We ran MACE-MPA-0 calculations in MACE for 9 crystals that contain rubidium and report their density and volume per atom in the following table.

```json
[
  {"crystal": "RbLaPb2O6", "structure": "P4/mmm", "density (g/cm³)": 7.7, "volume per atom (Å³)": 15.743},
  {"crystal": "Rb2TaNbO6", "structure": "P4/mmm", "density (g/cm³)": 6.6, "volume per atom (Å³)": 13.655},
  {"crystal": "RbYCr2O6", "structure": "P4/mmm", "density (g/cm³)": 5.3, "volume per atom (Å³)": 11.695},
  {"crystal": "RbKNb2O6", "structure": "P4/mmm", "density (g/cm³)": 5.0, "volume per atom (Å³)": 13.577},
  {"crystal": "RbYTe2", "structure": "P6_3/mmc", "density (g/cm³)": 4.7, "volume per atom (Å³)": 38.184},
  {"crystal": "Rb2NaTi2AgO6", "structure": "C2", "density (g/cm³)": 4.3, "volume per atom (Å³)": 15.905},
  {"crystal": "RbCaYTe3", "structure": "Cmcm", "density (g/cm³)": 4.2, "volume per atom (Å³)": 39.590},
  {"crystal": "RbPbBr3", "structure": "cubic perovskite", "density (g/cm³)": 4.1, "volume per atom (Å³)": 43.051},
  {"crystal": "Cs5RbBr2O2", "structure": "I4/mmm", "density (g/cm³)": 4.0, "volume per atom (Å³)": 39.041}
]
```

As a rule, the volume per atom tends to be smaller where the density is higher. Against the tendency, the volume per atom of RbLaPb2O6 is larger than that of RbYCr2O6 (15.743 Å³ against 11.695 Å³), even though RbLaPb2O6 has the higher density (7.7 g/cm³ against 5.3 g/cm³). RbLaPb2O6 ends up denser than RbYCr2O6 despite its larger volume per atom. Its atoms weigh 73 u on average, against 37 u for RbYCr2O6, and because density is mean atomic mass over volume per atom, that difference in mass decides the comparison.